The values of degree of spin polarisation near the Fermi level and net spin moment per atom shown here for 11 crystals of space group R-3m come from PW91 calculations carried out in FLEUR. Structures were not relaxed in these runs but taken from a prior relaxation with PBEsol.

```
crystal    degree of spin polarisation (%)  net moment per atom (μB)
Fe2NiRu                                 21                       1.2
Fe3Mo3Sn2                               21                       0.7
Fe2SeO                                  40                       1.6
FeCu                                    40                       1.2
FeNi                                    48                       1.6
FePt                                    49                       1.6
Fe3Pd                                   57                       2.1
CoCu5                                   66                       0.3
Co3Pd                                   71                       1.4
FeCo2Au4                                72                       0.9
Ni3Pd                                   76                       0.6
```

The mean degree of spin polarisation near the Fermi level is 44 % for the 8 crystals that contain iron and 71 % for all the others. Set against each other, the net spin moment per atom and the degree of spin polarisation near the Fermi level of these crystals show no clear connection.